Computed minimum optical phonon frequency, maximum zone-centre phonon frequency without LO shift and mean nearest-neighbour distance for crystals of space group P4/mmm

What we had here were 10 crystals of space group P4/mmm, and for each of them we calculated the minimum optical phonon frequency, maximum zone-centre phonon frequency without LO shift and mean nearest-neighbour distance with MACE-MPA-0+D3(BJ), using MACE.

```
crystal	min. optical phonon at Γ (cm⁻¹)	max. phonon at Γ, no LO shift (cm⁻¹)	mean nearest-neighbour distance (Å)
BaZrAl2O6	-213.46	851.0	2.007
SrZrAl2O6	-205.67	843.6	1.982
CaZrAl2O6	-198.33	842.6	1.969
CaHfAl2O6	-172.24	841.9	1.968
Ca2ScNbO6	-161.28	821.4	2.120
CaTi2SnO6	-180.97	797.6	2.107
Ba2YNbO6	-235.55	766.3	2.235
SrTi2SnO6	-163.12	760.4	2.123
Ba2Ti3PbO9	-177.93	706.3	2.152
Ba2TiSnO6	-232.13	668.2	2.174
```

Looking down the mean nearest-neighbour distance column, Ba2YNbO6 came out on top with 2.235 Å, while CaHfAl2O6 was at the other end with 1.968 Å. Crystals whose mean nearest-neighbour distance was larger usually had a maximum zone-centre phonon frequency without LO shift that was lower, with some exceptions. One exception was BaZrAl2O6 against CaHfAl2O6. BaZrAl2O6 had the larger mean nearest-neighbour distance (2.007 Å against 1.968 Å), yet its maximum zone-centre phonon frequency without LO shift was higher, 851.0 cm⁻¹ against 841.9 cm⁻¹. Another case like that was Ba2YNbO6 versus Ba2Ti3PbO9. The mean nearest-neighbour distance of Ba2YNbO6 came out at 2.235 Å and that of Ba2Ti3PbO9 at 2.152 Å, so Ba2YNbO6 was ahead there, but the maximum zone-centre phonon frequency without LO shift of Ba2YNbO6 was higher at 766.3 cm⁻¹, compared with 706.3 cm⁻¹ for Ba2Ti3PbO9. Swapping one element for the next one down its group, as in CaZrAl2O6 1.969 Å, SrZrAl2O6 1.982 Å, BaZrAl2O6 2.007 Å, raised the mean nearest-neighbour distance at each step.

We wrote the imaginary phonon frequencies as negative numbers in the table. Wherever one showed up, it told us the structure was not stable as it stood. These calculations could not show whether every one of these crystals can actually be made. Some exist only on paper.